## Effective electron mass, effective hole mass and minimum direct gap of crystals of three elements

For 7 crystals of three elements, effective electron mass, effective hole mass and minimum direct gap were calculated with LDA using SIESTA and are tabulated below. Structures were relaxed beforehand with HSE06. Unlike the other columns, the mean atomic mass is taken from the formula.

| crystal | structure | mean atomic mass (u) | electron mass (mₑ) | hole mass (mₑ) | minimum direct gap (eV) |
|---|---|---|---|---|---|
| Mg3Hg2Se5 | I-4m2 | 86.90 | 0.092 | 0.28 | 0.6 |
| Ag2GeS3 | Cmc2_1 | 64.09 | 0.123 | 0.88 | 0.7 |
| MgZnSe2 | R3m | 61.91 | 0.124 | 0.33 | 1.6 |
| GaCuS2 | I-42d | 49.35 | 0.147 | 0.39 | 1.0 |
| ZnGeO3 | R-3 | 37.20 | 0.240 | 2.26 | 2.7 |
| SrSnO3 | Pnma | 50.87 | 0.386 | 1.90 | 1.9 |
| MgCN2 | R-3m | 16.08 | 0.857 | 1.23 | 4.5 |

Effective hole mass and effective electron mass tend to rise together. ZnGeO3 is an exception: its effective hole mass is larger than that of MgCN2 (2.26 mₑ against 1.23 mₑ), yet its effective electron mass is smaller (0.240 mₑ against 0.857 mₑ).

ZnGeO3 has the largest effective hole mass (2.26 mₑ), Mg3Hg2Se5 the smallest effective hole mass (0.28 mₑ). Averaged over the 3 crystals that contain magnesium, the effective hole mass is 0.61 mₑ. Over the others it is 1.36 mₑ.